**Crystals of four elements compared by shear modulus, bulk modulus and maximum zone-centre phonon frequency without LO shift**

Using MACE-MPA-0+D3(BJ) in MACE, we computed the shear modulus, bulk modulus and maximum zone-centre phonon frequency without LO shift of 12 crystals of four elements. The table summarizes what came out. Note for newcomers: the mean atomic mass column comes from the chemical formula, not from the calculations.

| crystal | mean atomic mass (u) | shear modulus (GPa) | bulk modulus (GPa) | max. phonon at Γ, no LO shift (cm⁻¹) |
|---|---|---|---|---|
| GaB3PN3 (Cm) | 22 | 46 | 82.79 | 1050 |
| CsCdP3O6 (R3) | 39 | 15 | 33.71 | 1024 |
| SiGe3N4O2 (P1) | 33 | 61 | 89.86 | 931 |
| BaSr2Hf3O9 (P-3m1) | 66 | 100 | 167.81 | 811 |
| CsScHf2O6 (Amm2) | 63 | 61 | 135.69 | 768 |
| Ba2HfTiO6 (P4/mmm) | 60 | 105 | 169.73 | 717 |
| Li3AlGa2O6 (C2/m) | 24 | 100 | 156.26 | 614 |
| La2CdSnO6 (P2_1/c) | 60 | 50 | 130.11 | 606 |
| YScInN3 (Imm2) | 48 | 115 | 183.59 | 527 |
| Al3Ga2As3P2 (R3m) | 51 | 38 | 86.99 | 435 |
| ZrPtSe2S2 (Pm) | 85 | 21 | 48.94 | 348 |
| AgBiPI (R3m) | 119 | 9 | 42.06 | 212 |

Of the crystals listed, YScInN3 has the highest shear modulus (115 GPa) and AgBiPI has the lowest shear modulus (9 GPa). In most rows, a higher shear modulus is paired with a higher bulk modulus. Treat this as a tendency, not a rule. GaB3PN3 and Al3Ga2As3P2 go against this tendency. The shear modulus of GaB3PN3 (46 GPa) is higher than that of Al3Ga2As3P2 (38 GPa), yet its bulk modulus (82.79 GPa) is lower than the bulk modulus of Al3Ga2As3P2 (86.99 GPa). Averaged over the 4 crystals that contain phosphorus, the shear modulus is 27 GPa, compared with 77 GPa for the remaining crystals.